### Values of Young's modulus and Debye temperature for crystals of space group Pmma

Listed below are 10 crystals of space group Pmma with their Young's modulus and Debye temperature. All values were computed with SevenNet-0 using SevenNet.

| crystal | Young's modulus (GPa) | elastic Debye temperature (K) |
|---|---|---|
| Ni2PtRu3 | 151 | 292.0 |
| CoNiSn2 | 89 | 253.6 |
| InCu3O2 | 37 | 198.0 |
| VNiMo2Si2 | 153 | 389.4 |
| TaNbCo4 | 152 | 321.0 |
| AlCuPd2 | 78 | 245.3 |
| TaNbB2O8 | 350 | 736.5 |
| Li2MgAg | 30 | 230.8 |
| TiNbCo4 | 148 | 368.0 |
| LaScAl4 | 66 | 305.2 |

The Young's modulus ranges from 30 GPa for Li2MgAg to 350 GPa for TaNbB2O8. Crystals with a higher Debye temperature tend to have a higher Young's modulus.

The trend does not hold for LaScAl4 relative to CoNiSn2: Debye temperature 305.2 K against 253.6 K, Young's modulus 66 GPa against 89 GPa. The crystal with the higher Debye temperature thus has the lower Young's modulus. Crystals that contain niobium (3 in the table) average 217 GPa in Young's modulus, against 86 GPa for the others.